### Computed outward shift of the neighbours and maximum shift of a host atom for tin vacancies

This entry gives the calculated outward shift of the neighbours and maximum shift of a host atom for 15 tin vacancies, obtained with LDA in the unnamed plane-wave code.

| crystal | crystal structure | defect | mean outward shift of neighbours (Å) | max. shift of a host atom (Å) |
|---|---|---|---|---|
| SiSn | Cm | Sn vacancy (site 4 of 4), cell of 31 atoms | -0.63 | 2.227 |
| TiSnS4 | I-4 | Sn vacancy, cell of 29 atoms | -0.89 | 1.242 |
| Cu3Au3Sn2 | Amm2 | Sn vacancy (site 2 of 2), cell of 31 atoms | -0.21 | 1.116 |
| GeSn3C2 | I-4m2 | Sn vacancy (2-fold site), cell of 29 atoms | -0.52 | 0.993 |
| SiSn2C | R3m | Sn vacancy (4-fold site), cell of 27 atoms | -0.53 | 0.685 |
| Si4GeSn3 | P-43m | Sn vacancy, cell of 31 atoms | -0.59 | 0.618 |
| Si3Ge3Sn2C2 | R3m | Sn vacancy (4-fold site), cell of 29 atoms | 0.13 | 0.606 |
| Ge3Sn | P3m1 | Sn vacancy (site 2 of 2), cell of 31 atoms | -0.55 | 0.598 |
| CdSnAs2 | P-4m2 | Sn vacancy, cell of 31 atoms | -0.53 | 0.543 |
| Si11Sn | R3 | Sn vacancy, cell of 47 atoms | -0.46 | 0.476 |
| MoSn2 | P6_222 | Sn vacancy, cell of 26 atoms | -0.10 | 0.425 |
| MgSnN2 | R3m | Sn vacancy, cell of 63 atoms | 0.26 | 0.391 |
| Cu3Ag3Sn2 | Pmm2 | Sn vacancy (site 2 of 2), −0.75% biaxial strain in the (100) plane, cell of 31 atoms | -0.08 | 0.135 |
| Ba2TiSnO6 | Fm-3m | Sn vacancy, cell of 39 atoms | 0.09 | 0.126 |
| Si3SnC4 | P-43m | Sn vacancy, cell of 63 atoms | 0.00 | 0.052 |

No crystal here exceeds the Sn vacancy in MgSnN2 in outward shift of the neighbours (0.26 Å), and none falls below the Sn vacancy in TiSnS4 (-0.89 Å). As a rule, the outward shift of the neighbours is smaller where the maximum shift of a host atom is larger, with some exceptions.

One exception involves the Sn vacancy in Cu3Au3Sn2 and the Sn vacancy in Ge3Sn. The maximum shift of a host atom of the Sn vacancy in Cu3Au3Sn2 (1.116 Å) exceeds that of the Sn vacancy in Ge3Sn (0.598 Å), while its outward shift of the neighbours (-0.21 Å) is larger than that of the Sn vacancy in Ge3Sn (-0.55 Å). The tendency fails for the Sn vacancy in Si3Ge3Sn2C2 and the Sn vacancy in MoSn2 too. Here the Sn vacancy in Si3Ge3Sn2C2 has the larger maximum shift of a host atom, 0.606 Å against 0.425 Å, but its outward shift of the neighbours (0.13 Å) is larger than that of the Sn vacancy in MoSn2 (-0.10 Å). The Sn vacancy in Si3Ge3Sn2C2 and the Sn vacancy in Ge3Sn have nearly the same maximum shift of a host atom (0.606 Å and 0.598 Å) but clearly different outward shifts of the neighbours (0.13 Å and -0.55 Å).